Listed below are 10 crystals of three elements together with their effective hole mass, minimum direct gap and effective electron mass, as calculated with PBEsol in VASP 6.6.1. The crystal structures had been relaxed beforehand with r2SCAN. Unlike the other columns, the mean atomic mass is not calculated but read off from the formula.

| crystal | hole mass (mₑ) | minimum direct gap (eV) | electron mass (mₑ) | mean atomic mass (u) |
|---|---|---|---|---|
| CaZrO3 (P4mm) | 1.611 | 3.74 | 0.6 | 36 |
| LuInO3 (R-3c) | 0.701 | 1.35 | 0.3 | 68 |
| B4PN3 (Cm) | 0.317 | 0.84 | 0.4 | 15 |
| AlInO3 (R-3c) | 1.997 | 2.13 | 0.3 | 38 |
| ZrSiC2 (P6_3mc) | 0.742 | 0.86 | 0.5 | 36 |
| Sc2AlN3 (C2/m) | 0.303 | 0.37 | 0.2 | 26 |
| ScInO3 (R-3c) | 0.747 | 1.92 | 0.3 | 42 |
| Ti2Si3C5 (P3m1) | 1.708 | 1.22 | 0.7 | 24 |
| Sr3Ti2O7 (I4/mmm) | 1.370 | 2.12 | 0.6 | 39 |
| Sr3Sn2O7 (I4/mmm) | 1.261 | 2.70 | 0.3 | 51 |

- Of the crystals in the table, CaZrO3 has the largest minimum direct gap, at 3.74 eV, and Sc2AlN3 the smallest, at 0.37 eV.
- There is a general tendency for the minimum direct gap to be larger where the effective hole mass is larger.
- Compare Ti2Si3C5 with Sr3Sn2O7. Although Ti2Si3C5 has the larger effective hole mass (1.708 mₑ versus 1.261 mₑ), its minimum direct gap of 1.22 eV is smaller than that of Sr3Sn2O7, which is 2.70 eV.
- Averaged over the 6 crystals that contain oxygen, the minimum direct gap is 2.33 eV, compared with 0.82 eV for the remaining ones.